# Computed density of states near the Fermi level and outward shift of the neighbours across point defects in crystals that contain silicon

The table below lists the density of states near the Fermi level and outward shift of the neighbours of 12 point defects in crystals that contain silicon, all calculated with PBEsol in the unnamed code.

| crystal | crystal structure | defect | DOS within 0.4 eV of the Fermi level (states/eV per atom) | mean outward shift of neighbours (Å) |
|---|---|---|---|---|
| UOs2Si2 | I4/mmm | Si vacancy, cell of 29 atoms | 1.219 | −0.256 |
| Ti3NbSi3Ge | Pm | Si vacancy (site 2 of 3), cell of 31 atoms | 0.667 | −0.028 |
| Ti3PtSi4 | Pm | Si vacancy (site 3 of 4), cell of 31 atoms | 0.608 | −0.052 |
| ThOsSi3 | I4mm | Th-on-Os antisite, cell of 25 atoms | 0.528 | 0.220 |
| ThLaPt4Si4 | Cmmm | Pt-on-Si antisite (site 2 of 2), cell of 30 atoms | 0.526 | 0.105 |
| VSiC2 | P3m1 | C vacancy (site 1 of 6), cell of 47 atoms | 0.390 | −0.189 |
| BaPtSi3 | I4mm | Pt vacancy, cell of 24 atoms | 0.333 | 0.136 |
| TiSi2 | Cmcm | Ti vacancy, cell of 29 atoms | 0.287 | −0.092 |
| SiGe2Sn | P3m1 | Si-on-Ge antisite (site 4 of 4), cell of 32 atoms | 0.198 | −0.040 |
| Si3Ge3SnC | Pmm2 | Ge-on-Sn antisite, cell of 32 atoms | 0.180 | −0.147 |
| WMoSi2Ge2 | Amm2 | Mo vacancy, cell of 35 atoms | 0.169 | −0.049 |
| Si2Ge3C | P3m1 | Ge-on-C antisite, cell of 54 atoms | 0.135 | 0.297 |

For these crystals, outward shift of the neighbours and density of states near the Fermi level vary largely independently of each other. Among the crystals in the table, the Ge-on-C antisite in Si2Ge3C has the largest outward shift of the neighbours at 0.297 Å, and the Si vacancy in UOs2Si2 has the smallest at −0.256 Å.